Listed below are 7 crystals of two elements together with their elastic constant C11, Poisson's ratio and mean nearest-neighbour distance. All values were calculated with PBE using CP2K.

\begin{tabular}{lrrrr}
\hline
crystal & structure & C11 (GPa) & Poisson's ratio & mean nearest-neighbour distance (Å) \\
\hline
SnSe & rock salt & 125 & 0.2384 & 3.04 \\
WPb2 & P6\_422 & 112 & 0.3542 & 2.99 \\
NbTe4 & P4/mcc & 65 & 0.2499 & 2.92 \\
Ti3Zn & Cu3Au type & 167 & 0.2924 & 2.85 \\
CdS & rock salt & 120 & 0.2948 & 2.76 \\
TaV2 & cubic Laves & 269 & 0.3987 & 2.66 \\
HfO2 & P4\_2/nmc & 356 & 0.3803 & 2.05 \\
\hline
\end{tabular}

A tendency can be seen for the Poisson's ratio to be lower in crystals whose mean nearest-neighbour distance is larger. An exception is found for WPb2 and Ti3Zn: the mean nearest-neighbour distance of WPb2 is larger (2.99 Å against 2.85 Å), yet its Poisson's ratio is higher (0.3542 against 0.2924). Among the listed crystals, the Poisson's ratio is highest for TaV2, at 0.3987, and lowest for SnSe, at 0.2384.